**Mean nearest-neighbour distance, elastic constant C13 and elastic constant C12 of crystals of space group R3m**

Using UPET with PET-MAD-S 1.6, the mean nearest-neighbour distance, elastic constant C13 and elastic constant C12 were calculated for 10 crystals of space group R3m. The table below shows what came out.

| crystal | mean nearest-neighbour distance (Å) | C13 (GPa) | C12 (GPa) |
|---|---|---|---|
| Sb2CS | 2.27 | 9.68 | 52.49 |
| AlGa5InSb7 | 2.67 | 24.39 | 29.23 |
| CuGeAsTe | 2.45 | 36.18 | 47.70 |
| Al3Ga2AsP4 | 2.37 | 36.56 | 45.95 |
| In4BSb2P3 | 2.49 | 40.24 | 60.00 |
| In4AsP2N | 2.42 | 42.03 | 48.59 |
| Ga4Sb2PN | 2.31 | 42.69 | 89.24 |
| GeSn5C2 | 2.42 | 44.75 | 45.09 |
| GaAlN2 | 1.90 | 77.17 | 114.47 |
| ScBN2 | 1.70 | 129.59 | 2973.77 |

Comparing any two crystals in the table, the one with the larger mean nearest-neighbour distance will usually have the lower elastic constant C12. This is a general pattern rather than a rule without exceptions. In4BSb2P3 does not follow this pattern. Its mean nearest-neighbour distance of 2.49 Å is larger than the 2.37 Å of Al3Ga2AsP4, yet its elastic constant C12, 60.00 GPa, is higher than that of Al3Ga2AsP4 (45.95 GPa). Among these crystals, the elastic constant C12 is highest for ScBN2, where it reaches 2973.77 GPa. It is lowest for AlGa5InSb7, at 29.23 GPa.